Table of formation energy, net spin moment per atom and volume per atom, crystals that contain palladium

The table lists 9 crystals that contain palladium with their formation energy, net spin moment per atom and volume per atom, calculated with LDA in the unnamed plane-wave code. Mean atomic masses are taken from the formulas, not from the calculations.

```json
[
  {"crystal": "Fe5Co4Pd (P4/mmm)", "formation energy (eV/atom)": 0.036, "net moment per atom (μB)": 2.04, "volume per atom (Å³)": 11.027, "mean atomic mass (u)": 62.1},
  {"crystal": "Co2Ni2Pd (I4mm)", "formation energy (eV/atom)": 0.060, "net moment per atom (μB)": 0.98, "volume per atom (Å³)": 10.970, "mean atomic mass (u)": 68.3},
  {"crystal": "Mn2CoPd (Pmmm)", "formation energy (eV/atom)": 0.330, "net moment per atom (μB)": 1.40, "volume per atom (Å³)": 11.647, "mean atomic mass (u)": 68.8},
  {"crystal": "FeCo5Pd2 (P3m1)", "formation energy (eV/atom)": 0.095, "net moment per atom (μB)": 1.36, "volume per atom (Å³)": 11.330, "mean atomic mass (u)": 70.4},
  {"crystal": "Co5NiPd2 (P3m1)", "formation energy (eV/atom)": 0.084, "net moment per atom (μB)": 1.12, "volume per atom (Å³)": 11.231, "mean atomic mass (u)": 70.8},
  {"crystal": "Co2Pd2SiGe (P-6m2)", "formation energy (eV/atom)": -0.245, "net moment per atom (μB)": 0.09, "volume per atom (Å³)": 12.318, "mean atomic mass (u)": 71.9},
  {"crystal": "MnCoNi3Pd3 (P-4m2)", "formation energy (eV/atom)": 0.056, "net moment per atom (μB)": 0.03, "volume per atom (Å³)": 11.893, "mean atomic mass (u)": 76.2},
  {"crystal": "Cr2Pd5Pt (I4/mmm)", "formation energy (eV/atom)": -0.053, "net moment per atom (μB)": 0.61, "volume per atom (Å³)": 13.706, "mean atomic mass (u)": 103.9},
  {"crystal": "Fe2Ni5PdPt4 (Pmm2)", "formation energy (eV/atom)": -0.099, "net moment per atom (μB)": 0.87, "volume per atom (Å³)": 12.259, "mean atomic mass (u)": 107.7}
]
```

Crystals with a larger net spin moment per atom mostly have a lower mean atomic mass. An exception is FeCo5Pd2: its net spin moment per atom is larger than that of Co2Ni2Pd (1.36 μB against 0.98 μB), yet its mean atomic mass is higher (70.4 u against 68.3 u).